# Volume per atom and elastic constant C12 across crystals that contain tin

Here are the volume per atom and elastic constant C12 of 6 crystals that contain tin, as obtained from AM05 calculations with SIESTA 5.4.2.

| crystal | structure | volume per atom (Å³) | C12 (GPa) |
|---|---|---|---|
| LiAlSn | half-Heusler | 21.98 | 29.26 |
| HfRu2Sn | Heusler | 16.22 | 139.93 |
| SnTe | rock salt | 31.90 | 1.74 |
| GeSn2S3 | P-3m1 | 22.60 | 28.00 |
| Sn5Te4S | I4/mmm | 30.31 | 55.31 |
| SnO2 | rutile | 12.61 | 151.90 |

The elastic constant C12 and the volume per atom tend to move in opposite directions in this table. Sn5Te4S and LiAlSn go against this: the elastic constant C12 of Sn5Te4S is higher (55.31 GPa against 29.26 GPa), yet its volume per atom is larger (30.31 Å³ against 21.98 Å³). The volume per atom ranges from 12.61 Å³ for SnO2 up to 31.90 Å³ for SnTe.